For 8 crystals of four elements, the band gap, effective electron mass and effective hole mass were calculated with PBE, using VASP 6.6.1, and are listed below.

```
crystal    structure  band gap (eV)  electron mass (mₑ)  hole mass (mₑ)
Cs2SnPbI6       P4/m            1.0               0.170            0.16
YSc2GaN4      P4/mmm            0.3               0.220            0.34
ZnPb4Se4S       I4mm            0.4               0.227            0.27
CsRb3ICl3      Pm-3m            4.4               0.413            1.47
HfAl2GeO6     P4/mmm            2.0               0.429            2.22
CsYHf2O6      P4/mmm            2.9               0.521            1.62
LiPd2AsO4     P4/nmm            0.6               0.555            1.11
CaSc2ZrO6         R3            4.3               2.681            2.31
```

CaSc2ZrO6 shows the largest effective electron mass in the table, 2.681 mₑ. The smallest effective electron mass, 0.170 mₑ, belongs to Cs2SnPbI6. In most cases, a larger effective electron mass goes with a larger effective hole mass. The tendency does not hold for LiPd2AsO4 compared with HfAl2GeO6. Although the effective electron mass of LiPd2AsO4 is larger, at 0.555 mₑ against 0.429 mₑ, its effective hole mass of 1.11 mₑ is smaller than the 2.22 mₑ of HfAl2GeO6. The mean effective electron mass is 1.046 mₑ among the 4 crystals that contain oxygen and 0.258 mₑ among the others.

With PBE, calculated band gaps tend to fall short of measured ones.